### Minimum direct gaps of crystals that contain germanium

This entry covers 6 crystals that contain germanium. Their minimum direct gaps were calculated with rev-vdW-DF2, using Quantum ESPRESSO. PBE was used for the preceding structure relaxation. The mean atomic mass needs no calculation. The formula fixes it.

| crystal | mean atomic mass (u) | minimum direct gap (eV) |
|---|---|---|
| Sc2GeTe3Se (Imm2) | 89.19 | 0.37 |
| Ge2TeS (Pm) | 76.23 | 0.41 |
| ZnGeAsP (I2_12_12_1) | 60.98 | 0.39 |
| Si2Ge (I-4m2) | 42.93 | 0.61 |
| SiGe5N8 (Pm) | 35.95 | 2.17 |
| Si2GeO6 (C2) | 24.98 | 4.65 |

Where the mean atomic mass is higher, the minimum direct gap is mostly smaller. Compare Ge2TeS with ZnGeAsP. The mean atomic mass of Ge2TeS is higher, at 76.23 u versus 60.98 u. Its minimum direct gap, at 0.41 eV versus 0.39 eV, is larger all the same. Split the table into the 3 crystals that contain silicon and the rest. The mean minimum direct gap is 2.48 eV for the first group and 0.39 eV for the second. Si2GeO6 has the largest minimum direct gap in the table, at 4.65 eV. Sc2GeTe3Se has the smallest, at 0.37 eV.